Calculations with PBE+D3(BJ) in GPAW 26.7.0 gave the energy above the bulk and layer spacing shown below for 11 sheets that contain hafnium.

| crystal | form | energy above the bulk (J/m²) | layer spacing (Å) |
|---|---|---|---|
| HfTiS4 | 2 layers | 0.47 | 5.6720 |
| Zr2HfTeSe5 | 2 layers | 0.47 | 6.2136 |
| ZrHf2Se6 | 2 layers | 0.45 | 6.0798 |
| HfTeSe | 3 layers | 0.48 | 6.3817 |
| HfSn2Se5S | 2 layers | 0.37 | 6.0685 |
| Zr2Hf2Te3Se5 | 2 layers | 0.47 | 6.3469 |
| HfSnTe3S | 2 layers | 0.38 | 6.4825 |
| Hf2TeSe3 | 2 layers | 0.45 | 6.3007 |
| HfO2 | 2 layers | 0.36 | 4.7175 |
| SrHfTe6 | 2 layers | 0.52 | 12.6406 |
| HfTe2 | 4 layers | 0.55 | 6.5991 |

SrHfTe6 has the largest layer spacing in the table, 12.6406 Å, and HfO2 the smallest, 4.7175 Å. As a rule, the layer spacing is larger for the crystals whose energy above the bulk is higher. Compare HfTiS4 and HfSnTe3S. The energy above the bulk is 0.47 J/m² for HfTiS4 and 0.38 J/m² for HfSnTe3S, and the layer spacing is 5.6720 Å for HfTiS4 and 6.4825 Å for HfSnTe3S. The crystal with the higher energy above the bulk thus has the smaller layer spacing, against the tendency.